## Arsenic-doped crystals that contain phosphorus and their change in volume per atom and distance to the site's neighbours

The table that follows gathers 18 arsenic-doped crystals that contain phosphorus together with their change in volume per atom and distance to the site's neighbours. The values are not measured but calculated, with PET-OMat-S as implemented in UPET 0.3.1.

| crystal | crystal structure | defect | change in volume (%) | mean distance to neighbours (Å) |
|---|---|---|---|---|
| Sc2BiP | P6_3/mmc | As-doped, cell of 32 atoms | −1.455 | 2.872 |
| Zr2Ge2PCl | P4mm | As-doped, cell of 24 atoms | 0.234 | 2.766 |
| Al3In3Sb4P2 | P3m1 | As-doped, cell of 36 atoms | 0.613 | 2.703 |
| CdSnSbP | R3m | As-doped, cell of 28 atoms | 0.711 | 2.671 |
| AlGa2In2P5 | I-4m2 | As-doped, cell of 50 atoms | 0.458 | 2.610 |
| Nb3P2C | R32 | As-doped, cell of 24 atoms | 1.002 | 2.556 |
| CdGeP2 | I-42d | As-doped, cell of 32 atoms | 0.824 | 2.553 |
| TiMoP2 | Imm2 | As-doped, cell of 36 atoms | 0.724 | 2.549 |
| GaP | wurtzite | As-doped, cell of 48 atoms | 0.708 | 2.511 |
| SrCuP | P6_3/mmc | As-doped, cell of 24 atoms | 1.130 | 2.473 |
| MnNiP | P-62m | As-doped, cell of 27 atoms | 1.823 | 2.472 |
| Al5GaP6 | Pm | As-doped, cell of 24 atoms | 0.995 | 2.446 |
| ZnGaPS | R3m | As-doped, cell of 28 atoms | 1.098 | 2.399 |
| AlGa3P2N2 | Pm | As-doped, cell of 32 atoms | 0.798 | 2.382 |
| Fe2P | P-62m | As-doped, cell of 27 atoms | 1.623 | 2.353 |
| NiWP | P-62m | As-doped, cell of 27 atoms | 1.182 | 2.287 |
| HfPN3 | Amm2 | As-doped, cell of 30 atoms | 1.760 | 1.828 |
| YPO4 | I4_1/amd | As-doped, cell of 36 atoms | 1.908 | 1.707 |

A larger distance to the site's neighbours goes, in most cases, with a smaller change in volume per atom. A counterexample: As-doped SrCuP (distance to the site's neighbours 2.473 Å, change in volume per atom 1.130 %) and As-doped AlGa3P2N2 (distance to the site's neighbours 2.382 Å, change in volume per atom 0.798 %). The distance to the site's neighbours of As-doped SrCuP is larger, yet its change in volume per atom is larger. No crystal in the table exceeds As-doped YPO4 in change in volume per atom (1.908 %), and none falls below As-doped Sc2BiP (−1.455 %).